# Crystals with the zinc-blende structure: formation energy, lattice parameter a and longitudinal speed of sound

For 19 crystals with the zinc-blende structure, the formation energy, lattice parameter a and longitudinal speed of sound listed here come from calculations with r2SCAN, carried out in GPAW 26.7.0. Unlike the other columns, the mean atomic mass needs no calculation of this kind, since it comes straight from the formula.

| crystal | formation energy (eV/atom) | a (Å) | mean atomic mass (u) | longitudinal speed of sound (km/s) |
|---|---|---|---|---|
| HgTe | −0.2281 | 6.57 | 164.1 | 2.8 |
| CdTe | −0.5647 | 6.54 | 120.0 | 3.2 |
| PdTe | −0.1782 | 5.98 | 117.0 | 3.3 |
| TaC | −0.2643 | 4.81 | 96.5 | 5.6 |
| CdSe | −0.7561 | 6.13 | 95.7 | 3.6 |
| GeSn | 0.0269 | 6.12 | 95.7 | 4.3 |
| InAs | −0.3988 | 6.10 | 94.9 | 4.2 |
| SiSn | 0.1410 | 6.01 | 73.4 | 5.2 |
| GaAs | −0.4591 | 5.68 | 72.3 | 5.1 |
| ZnSe | −0.8541 | 5.65 | 72.2 | 4.5 |
| SnC | 0.6863 | 5.04 | 65.4 | 6.2 |
| GaP | −0.5084 | 5.48 | 50.3 | 6.4 |
| CuCl | −0.5473 | 5.38 | 49.5 | 4.0 |
| BAs | −0.1089 | 4.79 | 42.9 | 7.9 |
| ZnO | −1.6234 | 4.55 | 40.7 | 6.0 |
| TiC | −0.3615 | 4.72 | 29.9 | 7.9 |
| BP | −0.4795 | 4.54 | 20.9 | 11.6 |
| AlN | −1.5864 | 4.38 | 20.5 | 10.9 |
| BN | −1.3158 | 3.61 | 12.4 | 16.3 |

There is a general trend linking the two properties. Crystals whose longitudinal speed of sound is higher mostly have a lattice parameter a that is smaller. The comparison between SiSn and CuCl breaks the pattern. The longitudinal speed of sound is 5.2 km/s for SiSn and 4.0 km/s for CuCl, but the lattice parameter a of SiSn, 6.01 Å, is larger than the 5.38 Å found for CuCl.